The table lists the surface energy and mean nearest-neighbour distance of 7 films with (110) faces that contain germanium, which we calculate with PET-OMat-S in UPET.

```
crystal        crystal structure    film  surface energy (J/m²)  mean nearest-neighbour distance (Å)
GePb(110)            zinc blende  13.6 Å                   0.47                               2.7952
CoGe(110)              CsCl type  10.4 Å                   0.55                               2.4526
NiPdGe2(110)                Pmm2   9.7 Å                   0.61                               2.4632
CoPtSiGe(110)               P4mm   9.3 Å                   0.72                               2.3735
NiSiGe(110)         half-Heusler   9.9 Å                   0.94                               2.3697
RuGe(110)              CsCl type   8.6 Å                   1.19                               2.5693
ScAuGe(110)         half-Heusler   4.4 Å                   1.19                               2.6430
```

Across the table, the surface energy does not follow the mean nearest-neighbour distance in any clear way.